# The Young's modulus and transverse speed of sound of crystals that contain tantalum from calculation

This table holds calculated Young's modulus and transverse speed of sound for 14 crystals that contain tantalum. The calculations used PET-OMat-S and were run in UPET.

```
crystal        structure  Young's modulus (GPa)  transverse speed of sound (km/s)
Ta6V7               R-3m                 144.19                              2.12
TaAl2Rh           P4/mmm                 176.81                              2.71
Ti2TaNi2PdGe3       Amm2                 178.66                              2.75
TaNbW2              C2/m                 183.38                              2.07
Ta6Al7              R-3m                 216.04                              2.92
ZrTaAlC            P-3m1                 237.74                              3.45
TiTaCo3Ru3          P4mm                 245.30                              2.89
TaNbC               P2/m                 259.29                              2.99
Ta2AsP              Imm2                 266.92                              3.01
Ta6Si2B            P-62m                 301.37                              2.95
TaNbP2              Pmm2                 305.74                              3.77
TaNbRh6           P4/mmm                 357.65                              3.37
TaCo2Ir           P4/mmm                 386.79                              3.16
TiTaNbC3            I4mm                 441.24                              4.45
```

Crystals with a higher transverse speed of sound mostly have a higher Young's modulus as well. An exception to this is ZrTaAlC. Its transverse speed of sound (3.45 km/s) is higher than that of Ta6Si2B (2.95 km/s), yet its Young's modulus (237.74 GPa) is lower than the 301.37 GPa of Ta6Si2B. For the crystals that contain carbon, 3 in all, the mean transverse speed of sound comes to 3.63 km/s, against 2.88 km/s for the remaining ones.